Table of ionisation energy and band gap for films that contain oxygen

The ionisation energy and band gap of 12 films that contain oxygen are tabulated below. I obtained them from calculations with HSE06@PBE, carried out in GPAW. The crystal structures were relaxed beforehand with LDA.

<table>
<tr><th>crystal</th><th>crystal structure</th><th>film</th><th>ionisation energy (eV)</th><th>band gap (eV)</th></tr>
<tr><td>CsKO(110)</td><td>half-Heusler</td><td>7.0 Å</td><td>3.399</td><td>2.2</td></tr>
<tr><td>Ta2O5(001)</td><td>C2/m</td><td>6.9 Å</td><td>7.634</td><td>4.6</td></tr>
<tr><td>YClO(101)</td><td>P4/nmm</td><td>13.2 Å</td><td>7.321</td><td>5.7</td></tr>
<tr><td>TaNO(001)</td><td>P2_1/c</td><td>10.1 Å</td><td>7.606</td><td>3.1</td></tr>
<tr><td>SiO2(101)</td><td>P4_12_12</td><td>8.0 Å</td><td>9.968</td><td>7.4</td></tr>
<tr><td>LiNbO3(11-20)</td><td>R3c</td><td>7.6 Å</td><td>8.280</td><td>4.6</td></tr>
<tr><td>LaYO3(010)</td><td>P2_1/m</td><td>7.5 Å</td><td>5.352</td><td>4.3</td></tr>
<tr><td>SrCd2Sn3O9(0001)</td><td>–</td><td>15 Å, Sr at the surface</td><td>4.357</td><td>3.2</td></tr>
<tr><td>HfSnO4(100)</td><td>Cmmm</td><td>13.4 Å</td><td>8.698</td><td>3.3</td></tr>
<tr><td>HfO2(001)</td><td>rutile</td><td>4.8 Å</td><td>5.894</td><td>4.1</td></tr>
<tr><td>GeO2(0001)</td><td>P3_121</td><td>7.5 Å</td><td>9.555</td><td>4.8</td></tr>
<tr><td>MgZnO2(110)</td><td>P4/mmm</td><td>10.5 Å</td><td>5.796</td><td>3.2</td></tr>
</table>

The data show a positive link between band gap and ionisation energy, although some crystals may not follow it. I find that YClO(101) and HfSnO4(100) break the tendency. YClO(101) has the larger band gap (5.7 eV to 3.3 eV), while its ionisation energy, 7.321 eV, is lower than that of HfSnO4(100), 8.698 eV.